Crystals of space group P2_1/m that contain nickel: mean nearest-neighbour distance, lattice parameter c and density

For 8 crystals of space group P2_1/m that contain nickel, mean nearest-neighbour distance, lattice parameter c and density were calculated with VASP at the r2SCAN level, and the results are collected below. The column of mean atomic masses follows from each formula and needs no calculation.

| crystal | mean nearest-neighbour distance (Å) | c (Å) | mean atomic mass (u) | density (g/cm³) |
|---|---|---|---|---|
| CoNiB2 | 1.9332 | 5.636 | 34.81 | 7.45 |
| CoNiSi2 | 2.2565 | 5.776 | 43.45 | 6.17 |
| Ni2SiGe | 2.2919 | 5.726 | 54.53 | 7.18 |
| NiPtSiGe | 2.3666 | 6.043 | 88.62 | 10.32 |
| NiPdGe2 | 2.3936 | 6.055 | 77.59 | 8.73 |
| Ti2Ni2SiGe | 2.4069 | 7.042 | 52.31 | 6.50 |
| Ti2Ni2PtSi | 2.4186 | 7.512 | 72.71 | 8.76 |
| TaVNi6 | 2.4724 | 8.296 | 73.01 | 10.56 |

The largest lattice parameter c in the table belongs to TaVNi6, at 8.296 Å, and the smallest to CoNiB2, at 5.636 Å. As a rule, a larger mean nearest-neighbour distance goes along with a larger lattice parameter c in this table. The trend does not hold for Ni2SiGe and CoNiSi2. Although Ni2SiGe has the larger mean nearest-neighbour distance (2.2919 Å against 2.2565 Å), its lattice parameter c is smaller: 5.726 Å against 5.776 Å.